**Calculated electron affinity, ionisation energy and band gap of sheets that contain germanium**

The values in the table come from LDA calculations in PySCF and give the electron affinity, ionisation energy and band gap of 9 sheets that contain germanium. A relaxation with rev-vdW-DF2 provides the crystal structures used here.

```
crystal                        form  electron affinity (eV)  ionisation energy (eV)  band gap (eV)
GeSnTe2                single layer                    4.02                   4.750            0.7
GeC          turned 180°, C over Ge                    3.00                   4.789            1.8
GeSnSb4Te8             single layer                    4.43                   4.955            0.5
Ge2SeS                 single layer                    3.87                   5.089            1.2
GeSnBi4Te8                 2 layers                    4.59                   5.148            0.6
Ge2Bi3SbTe8            single layer                    4.43                   5.336            0.9
Ge2Sb2S5                   2 layers                    5.02                   5.423            0.4
GeSnO2                 single layer                    4.08                   5.683            1.6
GeI2                   single layer                    4.11                   6.213            2.1
```

GeI2 has the largest band gap in the table, 2.1 eV, and Ge2Sb2S5 has the smallest, 0.4 eV. The table shows a general tendency for the electron affinity to decrease as the band gap increases, although not in every case. The tendency does not hold for GeI2 and Ge2SeS. With 2.1 eV against 1.2 eV, GeI2 has the larger band gap, yet its electron affinity is larger: 4.11 eV against 3.87 eV.